Computed minimum direct gap and mean nearest-neighbour distance for a set of crystals that contain caesium

For 14 crystals that contain caesium, the minimum direct gap and mean nearest-neighbour distance were calculated with r2SCAN+rVV10, using VASP. The results are gathered in the table below. The column with the mean atomic mass is not calculated. Its values follow from the formula of each crystal.

\begin{tabular}{lrrr}
\hline
crystal & minimum direct gap (eV) & mean nearest-neighbour distance (Å) & mean atomic mass (u) \\
\hline
CsCdF3 (cubic perovskite) & 5.322 & 2.416 & 60.46 \\
CsCaF3 (cubic perovskite) & 8.018 & 2.435 & 46.00 \\
CsGeCl3 (R3m) & 1.965 & 2.662 & 62.38 \\
CsKScAgCl6 (F-43m) & 3.526 & 2.732 & 53.75 \\
CsCdCl3 (cubic perovskite) & 3.042 & 2.828 & 70.33 \\
CsKAgSbCl6 (F-43m) & 2.644 & 2.853 & 61.43 \\
CsCaCl3 (cubic perovskite) & 6.361 & 2.908 & 55.87 \\
Cs2PdI6 (I4/mmm) & 0.781 & 2.991 & 125.96 \\
CsPbCl3 (R3m) & 2.333 & 3.046 & 89.29 \\
CsH (rock salt) & 2.538 & 3.152 & 66.96 \\
CsPbI3 (cubic perovskite) & 1.618 & 3.406 & 144.16 \\
CsCl (CsCl type) & 5.808 & 3.540 & 84.18 \\
CsAu (CsCl type) & 1.687 & 3.643 & 164.94 \\
CsBr (CsCl type) & 5.254 & 3.696 & 106.41 \\
\hline
\end{tabular}

The minimum direct gap and the mean atomic mass tend to move in opposite directions: where the minimum direct gap is larger, the mean atomic mass is mostly lower. CsBr and CsGeCl3 are one example that goes against this tendency. CsBr has the larger minimum direct gap (5.254 eV against 1.965 eV), but its mean atomic mass is higher: 106.41 u against 62.38 u.